Minimum optical phonon frequency, elastic constant C44, transverse speed of sound and elastic constant C11 of crystals that contain selenium

With PET-OMat-S in UPET, the minimum optical phonon frequency, elastic constant C44, transverse speed of sound and elastic constant C11 were calculated for 9 crystals that contain selenium. The table collects the results.

```
crystal     structure  min. optical phonon at Γ (cm⁻¹)  C44 (GPa)  transverse speed of sound (km/s)  C11 (GPa)
Zn2HgTe2Se       P3m1                               13       3.97                             1.272       62.6
GeSnSeS           R3m                               63      27.35                             2.027       75.7
Sn2PbSe2S       P-3m1                              -32      39.33                             1.913       78.0
PtGeTeSe       P4/mmm                              -86      16.04                             1.886      137.9
Sn4Te2SeS      P4/mmm                             -117      10.38                             1.916      120.5
Mg4SnSe3S2       R-3m                               52      39.17                             2.967      106.2
Zn4BeSe5        I-4m2                               54      39.85                             2.472      105.1
ZnCuSeS          P3m1                               62      19.60                             2.104       92.2
Hg6Se5S          P3m1                               17      13.15                             1.410       62.3
```

Crystals with a higher elastic constant C44 mostly have a higher transverse speed of sound as well, though the rule does not hold for every pair. Not every pair follows this. Sn2PbSe2S has a higher elastic constant C44 than ZnCuSeS, 39.33 GPa against 19.60 GPa, yet its transverse speed of sound is lower: 1.913 km/s against 2.104 km/s. The highest transverse speed of sound in the table belongs to Mg4SnSe3S2, at 2.967 km/s, and the lowest to Zn2HgTe2Se, at 1.272 km/s. Where the table gives a negative phonon frequency, read it as imaginary. This indicates that the structure, in the form used here, is not stable.